## Calculated lattice parameter c, density and volume per atom of crystals of space group R3m that contain cobalt

Using GPAW 26.7.0 with r2SCAN, I obtained lattice parameter c, density and volume per atom for 9 crystals of space group R3m that contain cobalt. These are listed in the table. Unlike the other values, the mean atomic mass follows from the formula alone.

\begin{tabular}{lrrrr}
\hline
crystal & c (Å) & density (g/cm³) & mean atomic mass (u) & volume per atom (Å³) \\
\hline
Ti2TaNbCo8 & 22.997 & 9.54 & 70.1 & 12.20 \\
TiTaNb2Co8 & 23.082 & 9.96 & 73.8 & 12.31 \\
CoNiPt2Si2 & 19.658 & 11.36 & 94.0 & 13.74 \\
TiCoSi2Ge2 & 23.396 & 5.55 & 51.4 & 15.37 \\
TaCoSi2Ge2 & 23.408 & 7.90 & 73.6 & 15.47 \\
HfCoSi2Ge2 & 24.064 & 7.53 & 73.1 & 16.12 \\
ZrCoSi2Ge2 & 24.303 & 5.96 & 58.6 & 16.32 \\
Ti2FeCoSb2 & 20.601 & 7.28 & 75.7 & 17.26 \\
Ti2CoRuSb2 & 21.114 & 7.71 & 83.2 & 17.93 \\
\hline
\end{tabular}

In most cases a larger lattice parameter c goes along with a lower mean atomic mass. TaCoSi2Ge2 and Ti2TaNbCo8 are an exception. TaCoSi2Ge2 has the larger lattice parameter c (23.408 Å against 22.997 Å). Yet its mean atomic mass is higher, at 73.6 u against 70.1 u. These calculations do not show whether all of these crystals can be made, and some of them exist only on paper.